**Computed net spin moments per atom for crystals of four elements**

For 7 crystals of four elements, we calculated the net spin moments per atom with AM05, using VASP, and the results are collected in the table below. All structures had previously been relaxed with PBE, a different method from the one used for the properties. The mean atomic mass is included for reference and is obtained from the formula alone, not from the calculations.

| crystal | structure | net moment per atom (μB) | mean atomic mass (u) |
|---|---|---|---|
| LiTiPbH6 | F-43m | 0.043 | 30 |
| TaMoSb2O8 | I-4 | 0.081 | 54 |
| K2ReICl5 | I4mm | 0.333 | 63 |
| K2ReI3Cl3 | Fmm2 | 0.333 | 83 |
| K2ReI4Cl2 | I4/mmm | 0.333 | 94 |
| Co2NiCu3Ir2 | P1 | 0.541 | 94 |
| FeCo3Ni3Pt | P4mm | 1.289 | 75 |

There is a broad tendency for the mean atomic mass to be higher in crystals whose net spin moment per atom is larger. The trend does not hold for FeCo3Ni3Pt and K2ReI4Cl2. Although the net spin moment per atom of FeCo3Ni3Pt, 1.289 μB, is larger than that of K2ReI4Cl2, 0.333 μB, its mean atomic mass is lower, at 75 u against 94 u.